# Crystals of space group R3m that contain sulfur: band gap and effective electron mass

Calculated values (PBEsol, Quantum ESPRESSO) of the band gap and effective electron mass are tabulated for 17 crystals of space group R3m that contain sulfur. Unlike the other columns, the mean atomic mass is fixed by the formula.

| crystal | band gap (eV) | electron mass (mₑ) | mean atomic mass (u) |
|---|---|---|---|
| Cd5Se4S | 0.47 | 0.054 | 91.0 |
| Mg2SeS | 2.60 | 0.220 | 39.9 |
| ZnCd3Se2S2 | 0.50 | 0.079 | 78.1 |
| NbAg3TeS3 | 1.40 | 1.262 | 80.0 |
| Zn5SeS4 | 1.55 | 0.154 | 53.4 |
| CdPb4Te4S | 0.42 | 0.161 | 148.4 |
| Zn2Cd2SeS3 | 0.43 | 0.102 | 66.3 |
| Mg2Zn5Te6S | 0.71 | 0.170 | 83.8 |
| MgZn4S5 | 2.17 | 0.181 | 44.6 |
| MgZn4SeS4 | 1.59 | 0.165 | 49.3 |
| MgZn2CdS4 | 1.57 | 0.172 | 49.5 |
| Zn3BeS4 | 2.53 | 0.204 | 41.7 |
| TaCu3SeS3 | 1.77 | 1.208 | 68.3 |
| Zn5Te4S | 0.50 | 0.115 | 86.9 |
| Zn5Cd2S7 | 1.39 | 0.158 | 55.4 |
| CsS3F | 1.71 | 4.101 | 49.6 |
| Mg4CdS5 | 2.24 | 0.241 | 37.0 |

Of all entries, the effective electron mass is largest for CsS3F, at 4.101 mₑ, and smallest for Cd5Se4S, at 0.054 mₑ. As a rule, the effective electron mass rises with the band gap in this table. MgZn4S5 and NbAg3TeS3 run against this. MgZn4S5 has the larger band gap (2.17 eV against 1.40 eV), but its effective electron mass, 0.181 mₑ, is smaller than the 1.262 mₑ of NbAg3TeS3.